The following table gives elastic constant C12, formation energy, elastic constant C33 and maximum zone-centre phonon frequency without LO shift for each of 15 crystals of four elements, as calculated at the PET-MAD-S 1.6 level in UPET.

| crystal | structure | C12 (GPa) | formation energy (eV/atom) | C33 (GPa) | max. phonon at Γ, no LO shift (cm⁻¹) |
|---|---|---|---|---|---|
| Zr3Hf4C3N4 | I4mm | 169 | −1.6347 | 492 | 582 |
| GaSbAsP | R3m | 28 | −0.0609 | 31 | 392 |
| Al5In2As5P2 | R3m | 43 | −0.5453 | 138 | 443 |
| RbGaCuAs2 | P-4m2 | 17 | −0.2692 | 79 | 240 |
| ZrMoCN | P-3m1 | 109 | −0.5747 | 503 | 630 |
| Ti2TaWN2 | P4mm | 203 | −0.6235 | 168 | 556 |
| PdPtPbSb | P3m1 | 88 | −0.3836 | 170 | 188 |
| TlBiTeSe | R3m | 17 | −0.4514 | 35 | 126 |
| Al3CuIrMo3 | P3m1 | 112 | −0.1636 | 320 | 366 |
| BaAg4SbP | R3m | 55 | −0.3560 | 86 | 221 |
| TiTa2Nb3N6 | P3m1 | 124 | −1.4476 | 697 | 771 |
| Ge2BiSb3Te8 | R3m | 30 | 0.0281 | 58 | 150 |
| Ca2CdSe2F2 | P-4m2 | 21 | −2.6737 | 97 | 339 |
| BaSn2AsP | P4mm | 34 | −0.2977 | 49 | 226 |
| Ga4InBi3P2 | R3m | 31 | −0.1161 | 102 | 340 |

When the crystals are compared pairwise, the one with the higher elastic constant C33 mostly has the higher maximum zone-centre phonon frequency without LO shift too. Against this trend, PdPtPbSb has a higher elastic constant C33 than GaSbAsP (170 GPa versus 31 GPa), and still the maximum zone-centre phonon frequency without LO shift of PdPtPbSb is lower: 188 cm⁻¹ against 392 cm⁻¹.